Films that contain tellurium: electron affinity, minimum direct gap and ionisation energy

For 6 films that contain tellurium, the electron affinity, minimum direct gap and ionisation energy were calculated at the optB86b-vdW level in VASP 6.6.1. The results are tabulated below. The structures were not relaxed in these runs. They had been relaxed earlier with r2SCAN.

| crystal | crystal structure | film | electron affinity (eV) | minimum direct gap (eV) | ionisation energy (eV) |
|---|---|---|---|---|---|
| PbTe(010) | NiAs type | 15.5 Å | 4.4 | 0.4 | 4.855 |
| ZnHgTeSe(11-20) | R3m | 8.6 Å | 4.3 | 1.0 | 5.395 |
| GeSn2Te2Se(11-20) | P3m1 | 4.3 Å | 4.0 | 1.1 | 4.844 |
| Sn3TeSeS(11-20) | P3m1 | 8.5 Å | 3.8 | 1.1 | 4.664 |
| Zn5TeS4(100) | I-4m2 | 7.8 Å | 3.8 | 1.4 | 5.188 |
| ZnTe(110) | zinc blende | 12.8 Å | 3.7 | 1.6 | 5.276 |

Crystals with a larger electron affinity generally had a smaller minimum direct gap. The minimum direct gap was largest for ZnTe(110) (1.6 eV) and smallest for PbTe(010) (0.4 eV).